**Computed minimum optical phonon frequency and lattice parameter a of crystals with the fluorite structure**

For 11 crystals with the fluorite structure, we calculated the minimum optical phonon frequency and lattice parameter a with LDA, using GPAW. The results are collected in the table.

| crystal | min. optical phonon at Γ (cm⁻¹) | a (Å) |
|---|---|---|
| AuSn2 | 108.37 | 6.614 |
| PbF2 | 121.42 | 5.800 |
| PtSn2 | 133.46 | 6.394 |
| PtGe2 | 168.04 | 5.952 |
| TiSi2 | 199.36 | 5.835 |
| SrF2 | 238.62 | 5.659 |
| PdSi2 | 251.62 | 5.723 |
| PtSi2 | 256.03 | 5.736 |
| RuSi2 | 265.37 | 5.606 |
| TiH2 | 1193.29 | 4.342 |
| VH2 | 1226.36 | 4.137 |

Of all crystals in the table, AuSn2 has the largest lattice parameter a (6.614 Å), and VH2 has the smallest lattice parameter a (4.137 Å). As a tendency, a crystal with a higher minimum optical phonon frequency has a smaller lattice parameter a. PtGe2 and PbF2 go against this tendency. The minimum optical phonon frequency is 168.04 cm⁻¹ for PtGe2 and 121.42 cm⁻¹ for PbF2, so it is higher for PtGe2, but the lattice parameter a of PtGe2 is larger: 5.952 Å compared with 5.800 Å.